## Maximum atomic spin moments for a set of crystals that contain iron

This table records the maximum atomic spin moments calculated for 10 crystals that contain iron. SIESTA was used with LDA throughout. All crystals were taken in structures that had already been relaxed with PBE. The column of mean atomic mass was derived from the formulas alone.

| crystal | structure | max. spin moment of an atom (μB) | mean atomic mass (u) |
|---|---|---|---|
| Fe2Co5NiPt8 | I-42m | 2.811 | 126.6 |
| Zn2CrFe | P4/mmm | 3.233 | 59.7 |
| Sc2FeCoRh2 | C2/m | 2.153 | 68.4 |
| FeAuP | P-62m | 2.504 | 94.6 |
| Fe3Co4Ni5 | Pmmm | 2.669 | 58.1 |
| Fe7Pd | Cmmm | 2.697 | 62.2 |
| BaFe2S4 | I4/m | 2.540 | 53.9 |
| Fe3Co4Pd5 | Pmmm | 3.011 | 77.9 |
| MnFeNiPt | Pmm2 | 3.322 | 91.1 |
| FeNi2Mo2 | C2/m | 1.983 | 73.0 |

The largest maximum atomic spin moment in the table, 3.322 μB, was found for MnFeNiPt. The smallest, 1.983 μB, was found for FeNi2Mo2. No clear relation between the mean atomic mass and the maximum atomic spin moment was seen in this table.